Calculated band gap, electron affinity and ionisation energy for films that contain rubidium

Here are 8 films that contain rubidium. The band gap, electron affinity and ionisation energy in each row come from r2SCAN calculations run in GPAW. The crystal structures were relaxed beforehand with PBE, a different method from the one used here.

```
crystal       crystal structure                    film  band gap (eV)  electron affinity (eV)  ionisation energy (eV)
RbAlF4(100)              P4/mbm                   5.2 Å           6.71                   1.169                    7.88
Rb5H4Cl(001)             I4/mmm                   6.2 Å           3.37                   0.395                    3.76
RbKH2(11-20)               R-3m                   8.3 Å           2.95                   0.539                    3.49
RbKS(111)                     –   9 Å, K at the surface           2.33                   1.101                    3.44
Rb2S(111)                     –  9 Å, Rb at the surface           2.17                   0.818                    2.98
RbNaS(111)                    –  9 Å, Na at the surface           2.09                   2.198                    4.29
CsRbS(111)                    –  9 Å, Cs at the surface           1.97                   0.561                    2.53
Rb3Bi(0001)            P6_3/mmc                  17.4 Å           0.28                   1.824                    2.10
```

Crystals with a higher ionisation energy mostly have a larger band gap too. RbNaS(111) and RbKH2(11-20) go against this. RbNaS(111) has the higher ionisation energy, 4.29 eV to 3.49 eV, while its band gap of 2.09 eV is smaller than the 2.95 eV of RbKH2(11-20). The band gap ranges from 0.28 eV for Rb3Bi(0001) up to 6.71 eV for RbAlF4(100).